## A survey of volume per atom, formation energy and net spin moment per atom in crystals of three elements

Listed below are 7 crystals of three elements together with their volume per atom, formation energy and net spin moment per atom, as calculated with PBE+U in VASP.

| crystal | structure | volume per atom (Å³) | formation energy (eV/atom) | net moment per atom (μB) |
|---|---|---|---|---|
| Rb3Cr2F9 | P6_3/mmc | 17.49 | -3.095 | 0.0 |
| Cs4VO4 | C2/c | 25.88 | -1.948 | 0.1 |
| V3TlO7 | P2_1/m | 12.60 | -2.193 | 0.2 |
| Cs4CrO4 | C2/c | 25.65 | -1.790 | 0.2 |
| GdCo4As2 | P4_2/mnm | 14.09 | -0.473 | 0.6 |
| GdGaRh5 | R-3 | 16.67 | -0.384 | 1.0 |
| Eu2YMn | Pnma | 33.05 | 0.292 | 3.0 |

Of the crystals in the table, Eu2YMn has the largest net spin moment per atom, at 3.0 μB, and Rb3Cr2F9 the smallest, at 0.0 μB. On the whole, the formation energy is higher in crystals whose net spin moment per atom is larger, although not in every case. The tendency breaks down for V3TlO7 and Cs4VO4: V3TlO7 has the larger net spin moment per atom of the two (0.2 μB against 0.1 μB), yet its formation energy (-2.193 eV/atom) is lower than that of Cs4VO4 (-1.948 eV/atom).